The table below gives the gap between filled and empty levels and maximum atomic spin moment for 7 point defects in crystals that contain boron. All values were obtained from r2SCAN+rVV10 calculations carried out in VASP. The structures entering the calculations were taken from an earlier relaxation with r2SCAN.

| crystal | crystal structure | defect | gap between filled and empty levels (eV) | max. spin moment of an atom (μB) |
|---|---|---|---|---|
| BN | wurtzite | B vacancy, cell of 47 atoms | 1.103 | 0.474 |
| BPO4 | I-4 | B-on-P antisite, cell of 30 atoms | 1.476 | 0.413 |
| B2PN | R3m | P vacancy, cell of 27 atoms | 0.986 | 0.388 |
| ZrBN2Cl | I-4m2 | O-doped, cell of 25 atoms | 0.000 | 0.275 |
| Al2InBP4 | Cm | P vacancy (site 3 of 4), cell of 31 atoms | 0.000 | 0.182 |
| AlGaB2N4 | Amm2 | N vacancy (next to 2 Al and 2 B), cell of 31 atoms | 0.964 | 0.170 |
| B2AsP | P-4m2 | As vacancy, cell of 31 atoms | 0.000 | 0.108 |

For the majority of entries, a crystal whose gap between filled and empty levels is larger than that of another also has a larger maximum atomic spin moment. For the N vacancy in AlGaB2N4 and O-doped ZrBN2Cl the trend is reversed: the N vacancy in AlGaB2N4 has the larger gap between filled and empty levels of the two (0.964 eV against 0.000 eV), while its maximum atomic spin moment is smaller (0.170 μB against 0.275 μB).